# Crystals that contain palladium: shear modulus, formation energy, bulk modulus and Poisson's ratio

The values in the following table are shear modulus, formation energy, bulk modulus and Poisson's ratio for 13 crystals that contain palladium, all computed with r2SCAN in GPAW 26.7.0.

```
crystal,shear modulus (GPa),formation energy (eV/atom),bulk modulus (GPa),Poisson's ratio
AlPd (CsCl type),57.8,-0.89,171.1,0.348
CaPd2 (cubic Laves),40.2,-0.72,104.8,0.330
SrPd2 (cubic Laves),34.7,-0.67,90.9,0.331
LiPd2Sn (Heusler),25.8,-0.64,116.9,0.397
InPd (CsCl type),33.9,-0.57,133.4,0.383
MnPd2Sn (Heusler),33.5,-0.52,140.9,0.390
PdPtS2 (I4_122),28.3,-0.52,125.4,0.395
PdS (P4_2/mmc),21.5,-0.47,109.0,0.408
PdAs2 (Pa-3),63.2,-0.35,120.9,0.277
PdTe2 (Pa-3),22.5,-0.30,76.0,0.365
FePd3 (Cu3Au type),69.9,-0.16,187.4,0.334
CuPd (CsCl type),48.2,-0.13,172.1,0.372
Pd3Ru (Cu3Au type),90.8,0.22,221.0,0.319
```

Of all entries, Pd3Ru shows the highest bulk modulus (221.0 GPa) and PdTe2 the lowest (76.0 GPa). Crystals with a higher bulk modulus tend to have a higher shear modulus as well, though not in every case. Compare PdPtS2 and CaPd2: bulk modulus 125.4 GPa and 104.8 GPa, shear modulus 28.3 GPa and 40.2 GPa. Here the crystal with the higher bulk modulus has the lower shear modulus, against the trend. The same kind of departure appears for LiPd2Sn and SrPd2. Here LiPd2Sn reaches a higher bulk modulus, 116.9 GPa as opposed to 90.9 GPa, and still its shear modulus is lower, at 25.8 GPa compared with 34.7 GPa for SrPd2.